Below, 10 films with (100) faces that contain germanium are listed together with their band gap and ionisation energy, which were obtained from r2SCAN calculations in GPAW.

| crystal | crystal structure | film | band gap (eV) | ionisation energy (eV) |
|---|---|---|---|---|
| Ge2Sn(100) | C2/m | 18.9 Å, H-capped | 0.2 | 4.352 |
| Si2GeSnC2(100) | I-4m2 | 3.5 Å | 0.5 | 4.083 |
| Cu2GeTeS2(100) | Imm2 | 3.9 Å | 0.7 | 4.905 |
| SiGe2(100) | C2/m | 17.8 Å, H-capped | 1.0 | 4.460 |
| Si3GeSn2(100) | Imm2 | 6.1 Å, H-capped | 1.0 | 4.661 |
| GeSn(100) | Pmna | 6.4 Å, H-capped | 1.1 | 4.748 |
| HfGeO4(100) | Cmmm | 9.7 Å | 1.2 | 8.012 |
| SiGe(100) | Ama2 | 7.8 Å, H-capped | 1.4 | 4.721 |
| Si2Ge3Sn(100) | Pmn2_1 | 8.1 Å, H-capped | 1.4 | 4.706 |
| TiGeO4(100) | P-42_1m | 6.8 Å | 2.8 | 8.352 |

- The highest ionisation energy in the table is found for TiGeO4(100) (8.352 eV), the lowest for Si2GeSnC2(100) (4.083 eV).
- A tendency is seen for the ionisation energy to rise with the band gap: a larger band gap mostly goes with a higher ionisation energy.
- An exception is found in Si2Ge3Sn(100) and Cu2GeTeS2(100): the band gap of Si2Ge3Sn(100) is larger (1.4 eV against 0.7 eV), yet its ionisation energy is lower (4.706 eV against 4.905 eV).
- The mean ionisation energy is 4.510 eV for the 5 crystals that contain tin and 6.090 eV for all others.